**Calculated refractive index, transverse speed of sound, longitudinal speed of sound and density of crystals that contain chlorine**

The refractive index, transverse speed of sound, longitudinal speed of sound and density of 10 crystals that contain chlorine were computed with PBEsol. The unnamed code was used for all runs, and the table shows the results.

| crystal | structure | long-wavelength refractive index | transverse speed of sound (km/s) | longitudinal speed of sound (km/s) | density (g/cm³) |
|---|---|---|---|---|---|
| La2BrCl5 | Pm | 2.01 | 2.089 | 3.76 | 4.185 |
| CsSnCl3 | Pnma | 1.95 | 1.426 | 2.68 | 3.830 |
| Cs2Ag4IBrCl4 | Pm | 1.89 | 0.931 | 1.79 | 4.663 |
| CsAg2BrCl2 | P2_1/m | 1.88 | 0.997 | 1.82 | 4.642 |
| Ba4Cl5F3 | Pm | 1.76 | 1.625 | 3.49 | 4.390 |
| Ca4Cl5F3 | Pm | 1.76 | 2.183 | 4.22 | 2.844 |
| Cs4BrCl3 | Im-3m | 1.74 | 1.560 | 2.72 | 4.273 |
| Ba4Cl3F5 | Pm | 1.67 | 1.357 | 3.26 | 4.512 |
| CsK3I2Cl2 | I4/mmm | 1.63 | 1.499 | 2.75 | 2.944 |
| Ba4ClF7 | Pm | 1.61 | 1.391 | 2.92 | 4.919 |

The highest density belongs to Ba4ClF7, at 4.919 g/cm³. The lowest belongs to Ca4Cl5F3, at 2.844 g/cm³. Crystals with a higher transverse speed of sound mostly have a lower density. Compare Ba4Cl5F3 with CsSnCl3. The transverse speed of sound is 1.625 km/s for Ba4Cl5F3 and 1.426 km/s for CsSnCl3. The density is 4.390 g/cm³ for Ba4Cl5F3 and 3.830 g/cm³ for CsSnCl3, so it is higher for the crystal with the higher transverse speed of sound. The 3 crystals that contain barium have a mean density of 4.607 g/cm³. The others have a mean of 3.912 g/cm³.